This memo covers 8 films with (11-20) faces. Their surface energy and work function come from r2SCAN+SOC calculations run in the unnamed plane-wave code and are given in the table that follows.

| crystal | crystal structure | film | surface energy (J/m²) | work function (eV) |
|---|---|---|---|---|
| BaPdAs(11-20) | P-6m2 | 8.6 Å | 0.85 | 3.235 |
| Zr2S(11-20) | CdI2 type | 3.5 Å | 1.69 | 3.672 |
| SrAlGe(11-20) | P-6m2 | 8.6 Å | 0.88 | 3.760 |
| V6Mo(11-20) | R-3 | 16.7 Å | 3.08 | 4.163 |
| Mg2PtSn(11-20) | P6_3/mmc | 11.5 Å | 0.89 | 4.180 |
| AgPtBi2(11-20) | P-3m1 | 8.9 Å | 0.64 | 4.355 |
| MoP(11-20) | WC type | 4.9 Å | 2.34 | 4.842 |
| Si6GeC(11-20) | R3m | 7.4 Å | 1.36 | 5.055 |

Of the crystals listed, Si6GeC(11-20) has the largest work function (5.055 eV) and BaPdAs(11-20) has the smallest work function (3.235 eV). In this table, work function and surface energy show no clear relation to each other. Compare V6Mo(11-20) (work function 4.163 eV) with Mg2PtSn(11-20) (work function 4.180 eV). The work function is nearly the same, yet the surface energy is 3.08 J/m² in one case and 0.89 J/m² in the other.